This table covers 8 crystals that contain gallium. For each crystal it gives the volume per atom, Debye temperature and Poisson's ratio. The values come from calculations with SevenNet-l3i5, run in SevenNet.

| crystal | volume per atom (Å³) | elastic Debye temperature (K) | Poisson's ratio |
|---|---|---|---|
| Ga3In3TeSe5 (Pm) | 25.23 | 204 | 0.2927 |
| AlGa2In2Sb5 (Imm2) | 32.42 | 182 | 0.3001 |
| Sc2AlGaO6 (P-6m2) | 10.97 | 670 | 0.3006 |
| AlGa6N7 (C2/m) | 9.57 | 597 | 0.3036 |
| GaAlSb2 (Pmc2_1) | 30.05 | 207 | 0.3037 |
| Lu6AlGaO12 (R-3) | 12.69 | 409 | 0.3088 |
| Mg2GaNi3 (R-3m) | 13.93 | 378 | 0.3304 |
| GaInBiAs (P3m1) | 31.96 | 148 | 0.3553 |

The table shows a tendency. The Debye temperature mostly falls as the volume per atom grows. Compare AlGa2In2Sb5 with GaInBiAs. The volume per atom is larger for AlGa2In2Sb5 (32.42 Å³ against 31.96 Å³). The Debye temperature is higher for AlGa2In2Sb5 (182 K against 148 K). This runs against the tendency.